### Results for films with (010) faces: electron affinity, minimum direct gap and surface energy

Below are the electron affinity, minimum direct gap and surface energy of 9 films with (010) faces. All values were calculated with PBE using SIESTA.

```
crystal        crystal structure    film  electron affinity (eV)  minimum direct gap (eV)  surface energy (J/m²)
Si2GeN4(010)              P2_1/m   4.5 Å                     5.2                      0.6                   2.55
ZrO2(010)                 P2_1/c   5.2 Å                     1.2                      2.5                   2.22
MgSiN2(010)               Pna2_1  13.0 Å                     2.3                      3.3                   2.02
HfSiO4(010)                 Cmmm  13.1 Å                     5.6                      1.5                   1.22
CaH2(010)                   Pnma   7.1 Å                     1.1                      3.5                   0.66
BaCl2(010)                  Pnma   9.4 Å                     1.0                      5.4                   0.32
Sn2Pb3S5(010)               C2/m   8.4 Å                     3.3                      1.2                   0.27
Cd4Se3S(010)                  Cm   8.7 Å                     4.2                      1.8                   0.27
Pb3TeSeS(010)               Imm2   9.5 Å                     3.7                      1.0                   0.21
```

The largest minimum direct gap in the table belongs to BaCl2(010) (5.4 eV), the smallest to Si2GeN4(010) (0.6 eV). Where the minimum direct gap is larger, the electron affinity tends to be smaller. One exception is HfSiO4(010): its minimum direct gap is larger than that of Pb3TeSeS(010) (1.5 eV against 1.0 eV), yet its electron affinity is larger (5.6 eV against 3.7 eV). Similarly, the minimum direct gap of Cd4Se3S(010) (1.8 eV) is larger than that of Sn2Pb3S5(010) (1.2 eV), and yet the electron affinity of Cd4Se3S(010), 4.2 eV, is larger than the 3.3 eV of Sn2Pb3S5(010).